# Data set on films that contain arsenic, with mean nearest-neighbour distance and work function

This entry records mean nearest-neighbour distance and work function of 8 films that contain arsenic. The values were calculated with PBEsol, using VASP 6.6.1.

```
crystal             crystal structure                     film  mean nearest-neighbour distance (Å)  work function (eV)
Ga4In6As5P5(11-20)                  –  10 Å, Ga at the surface                                 2.60               4.854
B7As5N2(110)                        –   12 Å, N at the surface                                 1.87               4.793
LiMnAs(100)                    P4/nmm                    5.7 Å                                 2.41               3.336
Co2Ni3As10(001)                     –   9 Å, Co at the surface                                 2.26               4.809
Ga3Sb2As(11-20)                  P3m1                    6.3 Å                                 2.55               4.735
Ga3Bi2As(110)                       –  13 Å, As at the surface                                 2.61               4.560
BaRu2As2(101)                  I4/mmm                   11.8 Å                                 2.59               4.272
In2AsP(11-20)                       –  10 Å, In at the surface                                 2.69               4.586
```

In this set, work function and mean nearest-neighbour distance appeared unrelated. A similar work function (4.793 eV for B7As5N2(110), 4.809 eV for Co2Ni3As10(001)) did not mean a similar mean nearest-neighbour distance, which came out as 1.87 Å and 2.26 Å.